Table of effective electron mass, Young's modulus and bulk modulus for crystals of four elements

Using VASP with PBE, the effective electron mass, Young's modulus and bulk modulus were computed for 14 crystals of four elements. The table below summarises the results.

```
crystal      structure  electron mass (mₑ)  Young's modulus (GPa)  bulk modulus (GPa)
Al3InSb2As2       Cmm2                0.06                     76               53.05
AlGa2P2N          Imm2                0.10                    148               98.59
Zn5TeSe2S2       I-4m2                0.11                     72               58.61
Mg2Cd2TeSe3         Cm                0.13                     40               41.84
MgCd3SeS3         P3m1                0.14                     45               51.69
AlGaInN3          Pmm2                0.15                    221              159.07
MgGa4CdO8        F-43m                0.23                    165              157.70
Al3BP2N2            Pm                0.37                    183              135.74
ScAlAg2O4        P-3m1                0.47                    121              133.71
Y2SiGeO7            Cm                0.49                    138              127.83
Sr4H4BrCl3        I4mm                0.57                     52               36.29
CaSc2SnO6          R-3                0.66                    171              123.65
Li2NbAsO6          R-3                0.73                    281              156.70
CsGeI2Cl          Pmmm                0.77                     24               17.91
```

Within this table, the effective electron mass showed no consistent dependence on the Young's modulus. The largest effective electron mass in the table was that of CsGeI2Cl (0.77 mₑ), and the smallest was that of Al3InSb2As2 (0.06 mₑ).